### Volume per atom and density for a set of crystals with the fcc structure

Here are the volume per atom and density I calculated for 18 crystals with the fcc structure, using LDA as implemented in VASP.

| crystal | volume per atom (Å³) | density (g/cm³) |
|---|---|---|
| Ir | 13.82 | 23.1 |
| Sn | 25.87 | 7.6 |
| B | 5.70 | 3.1 |
| Re | 14.43 | 21.4 |
| I | 31.05 | 6.8 |
| W | 15.77 | 19.4 |
| Br | 22.96 | 5.8 |
| S | 14.65 | 3.6 |
| Si | 13.96 | 3.3 |
| Te | 26.45 | 8.0 |
| Pd | 14.17 | 12.5 |
| Be | 7.53 | 2.0 |
| Au | 16.63 | 19.7 |
| Zr | 21.56 | 7.0 |
| Hf | 20.80 | 14.2 |
| As | 18.20 | 6.8 |
| Co | 9.57 | 10.2 |
| Ho | 27.65 | 9.9 |

Sorting the table by density does not bring the volume per atom into any recognisable order. The density follows from dividing the mean atomic mass by the volume per atom, and if the mass is in u and the volume in Å³, a factor of 1.6605 converts the result to g/cm³. No crystal in the table has a volume per atom above that of I, which is 31.05 Å³, or below that of B, which is 5.70 Å³.